In this example we look at 9 point defects in crystals that contain molybdenum. For each of them the table gives the defect formation energy, maximum shift of a host atom and gap between filled and empty levels, all calculated with rev-vdW-DF2 using VASP.

| crystal | crystal structure | defect | defect formation energy (eV) | max. shift of a host atom (Å) | gap between filled and empty levels (eV) |
|---|---|---|---|---|---|
| WMoTe2Se2 | P-6m2 | H interstitial, cell of 25 atoms | 0.463 | 0.04 | 0.00 |
| WMoTeSe3 | P3m1 | W-on-Se antisite (site 3 of 3), cell of 24 atoms | 5.632 | 0.14 | 0.00 |
| MoTeSe | P-6m2 | Mo interstitial, cell of 25 atoms | 2.985 | 1.11 | 0.00 |
| Mo4Te5S3 | P3m1 | O interstitial, cell of 37 atoms | -1.249 | 1.66 | 0.02 |
| Mo4Te3Se3S2 | P3m1 | Te vacancy (site 2 of 3), cell of 35 atoms | 1.913 | 0.07 | 0.15 |
| Mo2SeS3 | P-6m2 | S vacancy (site 2 of 3), cell of 35 atoms | 3.277 | 0.08 | 0.20 |
| WMoTeS3 | P3m1 | S-on-Te antisite, cell of 24 atoms | -1.647 | 0.04 | 0.64 |
| WMo3Te8 | Imm2 | W-on-Mo antisite (site 2 of 2), cell of 24 atoms | 0.618 | 0.01 | 0.73 |
| Mo4Se7S | Pm | S-on-Se antisite (site 4 of 7), cell of 24 atoms | -0.521 | 0.02 | 0.81 |

There is a clear inverse trend between the gap between filled and empty levels and the maximum shift of a host atom. On the whole, the crystals with a larger gap between filled and empty levels show a smaller maximum shift of a host atom. We should not expect the rule to hold for every pair. For the S vacancy in Mo2SeS3 and the H interstitial in WMoTe2Se2, the gap between filled and empty levels values are 0.20 eV and 0.00 eV, so the S vacancy in Mo2SeS3 has the larger one, but the maximum shift of a host atom values are 0.08 Å and 0.04 Å, and the maximum shift of a host atom of the S vacancy in Mo2SeS3 is larger. The defects considered are neutral, and each energy is given for atoms that are exchanged with the pure elements.